This section collects distance to the site's neighbours, maximum gap near the Fermi level and change in volume per atom for 7 platinum-doped crystals. The values are results of r2SCAN calculations carried out with the unnamed plane-wave code.

```
crystal    crystal structure                      defect  mean distance to neighbours (Å)  max. gap near the Fermi level (eV)  change in volume (%)
ZnSnP2                 I-42d  Pt-doped, cell of 40 atoms                           2.3185                               0.391                  -1.8
VAg3Te4                P-43m  Pt-doped, cell of 32 atoms                           2.5989                               0.423                  -1.6
BaSi2                   Pnma  Pt-doped, cell of 24 atoms                           2.5022                               0.459                  -0.9
ZnTe             zinc blende  Pt-doped, cell of 32 atoms                           2.6203                               1.064                  -0.4
ZnSe                wurtzite  Pt-doped, cell of 36 atoms                           2.5028                               0.665                   0.2
GaN              zinc blende  Pt-doped, cell of 54 atoms                           2.0998                               0.680                   1.0
Zr3Ni3Sb4              I-43d  Pt-doped, cell of 40 atoms                           2.7510                               0.502                   1.2
```

There is a general tendency for the change in volume per atom to be larger in crystals whose maximum gap near the Fermi level is larger. Against this trend, Pt-doped ZnTe has a larger maximum gap near the Fermi level than Pt-doped Zr3Ni3Sb4 (1.064 eV versus 0.502 eV), and still the change in volume per atom of Pt-doped ZnTe is smaller: -0.4 % against 1.2 %. The largest change in volume per atom in the table belongs to Pt-doped Zr3Ni3Sb4, at 1.2 %, and the smallest to Pt-doped ZnSnP2, at -1.8 %.